# Summary of calculated mean nearest-neighbour distance and formation energy in crystals of space group Cm

For 8 crystals of space group Cm, the table gives the mean nearest-neighbour distance and formation energy. These are calculated values, obtained with PBEsol in the unnamed plane-wave code. The mean atomic mass is included for reference and follows from the formula, not from any calculation.

| crystal | mean nearest-neighbour distance (Å) | formation energy (eV/atom) | mean atomic mass (u) |
|---|---|---|---|
| Mg5ZnO6 | 2.0087 | -2.4895 | 23.6 |
| Cu2GeO3 | 1.8411 | -0.8065 | 41.3 |
| Al3GaIn2As3P3 | 2.4139 | -0.3663 | 58.2 |
| Ge4Sn2Te3Se3 | 2.7341 | -0.2110 | 95.6 |
| Ga3InSb2P2 | 2.4564 | -0.1855 | 78.7 |
| GaGe2Sb3Te4Se4 | 2.6933 | -0.0947 | 100.5 |
| SiGe8Sn | 2.4496 | 0.0261 | 72.8 |
| Fe3Co2Ni2 | 2.3744 | 0.0431 | 57.5 |

If you sort the crystals by mean nearest-neighbour distance, the mean atomic mass mostly increases along with it, though a few crystals break the pattern. Compare Mg5ZnO6 and Cu2GeO3. The mean nearest-neighbour distance is larger for Mg5ZnO6 (2.0087 Å against 1.8411 Å), but the mean atomic mass of Mg5ZnO6 is lower (23.6 u against 41.3 u), contrary to the trend. The mean nearest-neighbour distance spans from 1.8411 Å for Cu2GeO3 to 2.7341 Å for Ge4Sn2Te3Se3.